Crystals of space group P-1: shear modulus, minimum optical phonon frequency and transverse speed of sound

The table lists the shear modulus, minimum optical phonon frequency and transverse speed of sound of 16 crystals of space group P-1, calculated with PET-MAD-S 1.6 in UPET 0.3.1.

```
crystal     shear modulus (GPa)  min. optical phonon at Γ (cm⁻¹)  transverse speed of sound (km/s)
HfSiGePbO8               108.83                             77.0                              3.72
HfNF                      47.02                            108.7                              2.33
AlAgPt2F12                18.43                             60.6                              1.75
TaVS5                     50.05                             70.3                              3.20
ZrHfSiGeO8               132.01                             80.7                              4.50
LuAgAs4O12                27.51                           −141.4                              2.31
VCdAsO6                   45.46                             78.2                              2.97
TaVSe5                    42.12                             41.0                              2.50
LuAgSb4O12                49.91                             52.9                              2.78
AlAuPt2F12                15.07                             37.5                              1.49
LuNb4AgO12                20.38                             38.7                              2.13
RbKAs2F12                 11.25                             47.6                              1.76
KTlAs2F12                 10.26                             41.9                              1.52
AgGeF6                    16.22                             90.5                              1.86
AlCuPt2F12                25.10                             81.6                              2.03
HfWSiGeO8                151.69                            119.8                              4.33
```

HfWSiGeO8 has the highest shear modulus in the table, 151.69 GPa. The lowest value, 10.26 GPa, belongs to KTlAs2F12. Crystals with a higher shear modulus generally have a higher transverse speed of sound as well. Contrary to this tendency, the transverse speed of sound of HfNF (2.33 km/s) is lower than that of VCdAsO6 (2.97 km/s), even though the shear modulus of HfNF (47.02 GPa) is higher than that of VCdAsO6 (45.46 GPa). The mean shear modulus is 130.84 GPa for the 3 crystals that contain silicon and 29.14 GPa for the rest. In the table of phonon frequencies, negative values denote imaginary frequencies. An imaginary frequency indicates that the structure is not stable in this form.